For 13 crystals that contain oxygen, the minimum direct gap and effective electron mass were calculated with PBE+D3(BJ), using CP2K 2026.2, and are collected in the following table.

```
crystal            structure  minimum direct gap (eV)  electron mass (mₑ)
Si2GeO6                 C222                    4.531                0.55
SiGeO4                    C2                    4.083                0.65
Mg4ZnO5                 I4/m                    3.630                0.31
LaAlO3      cubic perovskite                    3.485                0.44
BaO                   P4/nmm                    3.044                0.38
SnSiO4                  F222                    2.582                0.61
Na2La2SeO3              Imm2                    2.369                0.38
MgPbO2                  P4mm                    2.306                0.52
BaSrMgTeO6             F-43m                    1.593                0.32
LiIO4                 I4_1/a                    1.115                0.50
AlInCdO4                 R3m                    1.101                0.22
ZnSn7O8                   Cm                    0.949                0.27
GaInCdO4                 R3m                    0.595                0.14
```

The largest minimum direct gap in the table is found for Si2GeO6 (4.531 eV), and the smallest for GaInCdO4 (0.595 eV). The minimum direct gap and the effective electron mass broadly rise together: the crystals with a larger minimum direct gap mostly have a larger effective electron mass. This does not hold for Mg4ZnO5 and MgPbO2. The minimum direct gap of Mg4ZnO5 is larger (3.630 eV against 2.306 eV), but its effective electron mass is smaller, at 0.31 mₑ against 0.52 mₑ. A further exception is found for BaO and LiIO4: BaO has the larger minimum direct gap (3.044 eV against 1.115 eV), yet its effective electron mass is smaller than that of LiIO4 (0.38 mₑ against 0.50 mₑ).